# Calculated formation energy, density and mean nearest-neighbour distance of crystals of space group C2/m

For 15 crystals of space group C2/m I ran SevenNet-0 calculations in SevenNet. The table shows the resulting formation energy, density and mean nearest-neighbour distance. I didn't compute the mean atomic mass. It is simply worked out from the formula.

```
crystal	mean atomic mass (u)	formation energy (eV/atom)	density (g/cm³)	mean nearest-neighbour distance (Å)
Hf8C3N3	108	-1.206	12.86	2.245
Hf5As5O2	108	-1.400	10.18	2.385
HfNbIr2O8	65	-1.891	9.16	2.034
Rh3Te4	117	-0.403	8.62	2.676
Fe3Ni2	57	-0.007	8.34	2.398
Ta6O13	68	-2.695	8.19	1.941
Pb6Te5O	158	-0.456	7.86	2.972
InAg3Bi2O6	79	-0.895	7.46	2.159
NbAs2	81	-0.536	7.26	2.629
HfTi2TaO8	49	-3.108	6.95	2.009
Ti5SnN6	37	-1.308	5.98	2.120
Sr2NbRuO6	47	-2.392	5.94	2.127
Y6AlN7	47	-1.559	5.57	2.317
Sn2OF5	44	-2.264	4.82	2.038
SiO2	20	-2.586	3.90	1.784
```

Of all the entries, Fe3Ni2 comes out with the highest formation energy (−0.007 eV/atom), while the lowest formation energy belongs to HfTi2TaO8 (−3.108 eV/atom). I see a tendency for a larger mean nearest-neighbour distance to come with a higher formation energy, with a few entries that don't follow it. I'd point to Hf5As5O2 and InAg3Bi2O6 as one exception. The mean nearest-neighbour distance is 2.385 Å for Hf5As5O2 and 2.159 Å for InAg3Bi2O6, while the formation energy is −1.400 eV/atom for Hf5As5O2 and −0.895 eV/atom for InAg3Bi2O6, so the formation energy of Hf5As5O2 is lower despite its larger mean nearest-neighbour distance. With a mean nearest-neighbour distance of 2.385 Å for Hf5As5O2 and 2.398 Å for Fe3Ni2, the two are close, yet the formation energy comes out at −1.400 eV/atom and −0.007 eV/atom. I get a mean formation energy of −1.965 eV/atom for the 9 crystals that contain oxygen and −0.837 eV/atom for all others.